Using SIESTA 5.4.2 with LDA, the minimum direct gap, electron affinity and ionisation energy were calculated for 11 films with (001) faces, and the results are collected in the table below. The crystal structures used here had been relaxed beforehand with a different method, PBE.

```
crystal         crystal structure                    film  minimum direct gap (eV)  electron affinity (eV)  ionisation energy (eV)
Na2InCuP2(001)                  –  7 Å, Na at the surface                    0.172                    1.96                    2.13
ScAlN2(001)                     –  9 Å, Al at the surface                    0.407                    5.27                    5.67
OsS2(001)                    Pa-3                   8.5 Å                    0.421                    4.69                    5.12
SnS2(001)                   Fd-3m                  10.5 Å                    0.718                    5.43                    6.15
Nb3N5(001)                   Cmcm                  15.5 Å                    0.879                    4.11                    4.91
CaSnO3(001)                  Pnma                  11.2 Å                    1.238                    4.93                    6.16
NaBiSe2(001)                Fd-3m                  15.1 Å                    1.520                    3.78                    5.10
Al4SiO8(001)                 C2/m                  22.3 Å                    2.470                    4.41                    6.88
Ga2Ge2O7(001)                C2/c                   4.6 Å                    2.596                    4.51                    7.08
HfCdO3(001)                  C2/m                   7.1 Å                    2.662                    3.89                    6.55
HfGeO4(001)                I4_1/a                  10.6 Å                    3.644                    4.32                    7.75
```

There is a general tendency for the ionisation energy and the minimum direct gap to rise together, so a higher ionisation energy usually comes with a larger minimum direct gap. ScAlN2(001) and Nb3N5(001) go against this tendency. ScAlN2(001) has the higher ionisation energy of the two (5.67 eV against 4.91 eV), but its minimum direct gap (0.407 eV) is smaller than that of Nb3N5(001) (0.879 eV). SnS2(001) and NaBiSe2(001) also go against the tendency. Although SnS2(001) has a higher ionisation energy than NaBiSe2(001), at 6.15 eV versus 5.10 eV, the minimum direct gap of SnS2(001) is smaller, with 0.718 eV against 1.520 eV for NaBiSe2(001). Among these crystals, the minimum direct gap is largest for HfGeO4(001) (3.644 eV) and smallest for Na2InCuP2(001) (0.172 eV).